The table below lists the defect formation energy and gap between filled and empty levels of 12 point defects in crystals that contain tellurium. All values were calculated with PBE using CP2K.

```
crystal      crystal structure                                                                                 defect  defect formation energy (eV)  gap between filled and empty levels (eV)
CsRbTeSe4                   Cm                                      Te-on-Se antisite (site 2 of 2), cell of 28 atoms                          0.20                                      0.89
Pb2TeSe                   R-3m                                                    Te-on-Se antisite, cell of 32 atoms                          0.40                                      0.45
Sb2TeSeS                     –                                      Te vacancy (3-fold site), sheet, cell of 19 atoms                          1.11                                      0.42
BiSb3Te3S3                   –                             S vacancy (next to 1 Bi and 2 Sb), sheet, cell of 19 atoms                          1.22                                      0.14
BiSbTe2S                     –                            Te vacancy (next to 1 Bi and 2 Sb), sheet, cell of 19 atoms                          1.53                                      0.68
BaTiTe2H2                 Pmm2  Te vacancy (10-fold site), +0.75% biaxial strain in the (100) plane, cell of 23 atoms                          1.58                                      0.05
RbFeTe2                   C2/c                                                           Te vacancy, cell of 31 atoms                          1.61                                      0.45
NaBiTeSe                   R3m                                                    Bi-on-Te antisite, cell of 28 atoms                          1.64                                      0.00
Ge2TeS                      Cm                                                           Te vacancy, cell of 35 atoms                          2.13                                      0.12
TiTeS                        –                                             Ti-on-Te antisite, sheet, cell of 36 atoms                          2.76                                      0.02
ZnCd3Te2Se2               P3m1                            Cd-on-Se antisite (next to 1 Cd and 3 Zn), cell of 32 atoms                          2.77                                      0.17
ReTeS                    F-43m                                                            S vacancy, cell of 23 atoms                          3.70                                      0.00
```

The defect formation energy and the gap between filled and empty levels tend to move in opposite directions: where the defect formation energy is higher, the gap between filled and empty levels is mostly smaller. We should not read too much into this tendency. For the Te vacancy in RbFeTe2 the defect formation energy is 1.61 eV and for the S vacancy in BiSb3Te3S3 it is 1.22 eV, so the Te vacancy in RbFeTe2 has the higher defect formation energy. Its gap between filled and empty levels, however, is larger, at 0.45 eV against 0.14 eV.

Here we consider neutral defects only, and the energies assume that atoms are exchanged with the pure elements.